Below, defect formation energy and gap between filled and empty levels for 10 tellurium vacancies in crystals that contain tellurium. All of it was calculated in VASP at the PBEsol level.

```
crystal,crystal structure,defect,defect formation energy (eV),gap between filled and empty levels (eV)
ZnCd4Te4Se,R3m,"Te vacancy (site 1 of 4), cell of 29 atoms",2.5,0.6
LiGaTe2,P-4m2,"Te vacancy, cell of 31 atoms",2.2,0.4
HfTeSe,–,"Te vacancy, sheet, cell of 47 atoms",2.2,0.0
GeSnBi4Te4Se4,–,"Te vacancy (site 4 of 4), sheet, cell of 27 atoms",1.8,0.0
HgCdTe2,Cm,"Te vacancy (site 5 of 6), cell of 35 atoms",1.7,0.3
GeSnSb2Te5,Cm,"Te vacancy (site 4 of 5), cell of 35 atoms",1.6,0.0
Bi2Te3,–,"Te vacancy (6-fold site), sheet, cell of 34 atoms",1.5,0.4
Ge2TeS,Pm,"Te vacancy, cell of 31 atoms",1.5,0.2
BiSbTe2Se,–,"Te vacancy (next to 2 Bi and 1 Sb), sheet, cell of 19 atoms",1.3,0.5
GeBi2Te4,–,"Te vacancy (next to 3 Bi), sheet, cell of 27 atoms",1.2,0.3
```

Averaged over the 4 crystals that contain germanium, the gap between filled and empty levels is 0.1 eV, against 0.4 eV for the rest. Sorting by gap between filled and empty levels does not put the defect formation energy in any recognisable order.

The defects are neutral, and their energies refer to atoms exchanged with the pure elements.